Calculated density, volume per atom and minimum direct gap of crystals of three elements

Using PBE as implemented in VASP 6.6.1, the density, volume per atom and minimum direct gap were calculated for 7 crystals of three elements. The results are shown below. The mean atomic mass is not a result of the calculations. It follows directly from the chemical formula.

| crystal | density (g/cm³) | volume per atom (Å³) | mean atomic mass (u) | minimum direct gap (eV) |
|---|---|---|---|---|
| Sc2Si2O7 (C2/m) | 3.3 | 11.82 | 23.5 | 4.460 |
| SiCO4 (R-3m) | 2.1 | 13.59 | 17.3 | 5.612 |
| SrSnO3 (Pnma) | 6.1 | 13.79 | 50.9 | 1.787 |
| SiGeO4 (P6_3mc) | 2.4 | 19.20 | 27.5 | 4.065 |
| CaY2S4 (spinel) | 3.0 | 27.19 | 49.4 | 2.514 |
| Cd8Se3S5 (P3m1) | 4.9 | 27.46 | 81.0 | 0.601 |
| CsPbCl3 (Amm2) | 4.0 | 36.74 | 89.3 | 2.381 |

Of the crystals in the table, CsPbCl3 has the largest volume per atom, 36.74 Å³, and Sc2Si2O7 the smallest, 11.82 Å³. On the whole, a higher mean atomic mass goes with a larger volume per atom in this table. Not every pair follows this. Although Sc2Si2O7 has a higher mean atomic mass than SiCO4 (23.5 u against 17.3 u), its volume per atom is smaller (11.82 Å³ against 13.59 Å³).